Below are electron affinity and ionisation energy for 11 films with (110) faces. All numbers come from our own r2SCAN+rVV10 calculations in VASP. The structures come from an earlier relaxation with r2SCAN, a different method from the one used here.

```
crystal,crystal structure,film,electron affinity (eV),ionisation energy (eV)
PbTe(110),rock salt,6.8 Å,4.481,4.6
HgS(110),zinc blende,12.5 Å,5.086,5.8
MgSiAs2(110),I-42d,6.3 Å,4.678,5.3
AlN(110),zinc blende,9.3 Å,2.775,5.9
BiVO4(110),I4_1/amd,7.7 Å,5.303,7.7
SiGe(110),zinc blende,"7.9 Å, H-capped",3.273,4.7
HfMoN2O2(110),C2/m,11.2 Å,4.481,6.2
BN(110),zinc blende,3.8 Å,5.426,6.5
BeSnAs2(110),I-42d,4.0 Å,4.357,5.4
PbO2(110),rutile,14.1 Å,7.648,7.8
Na3Bi(110),Fm-3m,16.1 Å,3.290,3.4
```

Among these crystals, PbO2(110) shows the largest electron affinity (7.648 eV), while AlN(110) shows the smallest (2.775 eV). We see a general tendency for a larger electron affinity to go with a higher ionisation energy.

Compare PbTe(110) with AlN(110): the electron affinity of PbTe(110) is larger (4.481 eV against 2.775 eV), and still its ionisation energy is lower, at 4.6 eV against 5.9 eV. We split the table: 3 crystals contain oxygen and average 5.811 eV for the electron affinity, the remaining ones 4.171 eV.